Calculated band gap and volume per atom of crystals that contain oxygen

Below are 13 crystals that contain oxygen with their band gap and volume per atom. All values were calculated with rev-vdW-DF2 in VASP 6.6.1.

```
crystal    structure  band gap (eV)  volume per atom (Å³)
NaLi7O4           Cm           4.33                 9.126
WO2F2           Cmcm           2.47                12.957
GaInO2           R3m           0.00                16.279
AgPb4ClO4       P4/n           2.17                21.455
MgSnO2          Pmm2           1.44                17.087
SnPbCl2O2         Pc           2.25                21.107
TaPb2BiO6       Pmm2           1.34                16.959
MoO2        P4_2/mnm           0.00                10.966
Sc2Ge2O5       P-3m1           1.01                13.089
MgTiO3          P4mm           2.83                12.460
WO2           rutile           0.00                11.146
ZnAl2GeO6      P-6m2           0.00                10.574
TlAgTeO3        Iba2           2.04                17.738
```

I can't see any clear relation between band gap and volume per atom in this table. Averaged over the 3 crystals that contain lead, the volume per atom is 19.840 Å³. For the others it is 13.142 Å³. It is worth keeping in mind that some of these crystals exist only on paper, and calculations of this sort don't reveal which can be made.